### Crystals that contain phosphorus: calculated density and band gap

For 10 crystals that contain phosphorus, the density and band gap were calculated in VASP at the r2SCAN level and are listed below.

\begin{tabular}{lrrr}
\hline
crystal & structure & density (g/cm³) & band gap (eV) \\
\hline
SiP2O7 & P6\_3/m & 2.90 & 7.0 \\
CaLaPO & R-3m & 4.09 & 2.3 \\
Ba2Cu2AsP & P-6m2 & 5.80 & 0.0 \\
Na2AsPH8O10 & Pm & 2.46 & 5.0 \\
AlGa2InPN3 & Cm & 5.18 & 0.3 \\
ZnSnAsP & R3m & 5.03 & 0.2 \\
Zn2PHS5 & P-1 & 2.91 & 2.6 \\
La2Pd4AsP3 & Amm2 & 7.97 & 0.0 \\
PtSi3P2 & P1 & 5.52 & 0.7 \\
FePO4 & P6\_422 & 2.62 & 2.0 \\
\hline
\end{tabular}

At the top of the density range sits La2Pd4AsP3 with 7.97 g/cm³. At the bottom is Na2AsPH8O10 with 2.46 g/cm³. Crystals with a higher density mostly have a smaller band gap, though not in every case. Compare Zn2PHS5 with FePO4. The density of Zn2PHS5 is higher (2.91 g/cm³ against 2.62 g/cm³), yet its band gap (2.6 eV) is larger than that of FePO4 (2.0 eV).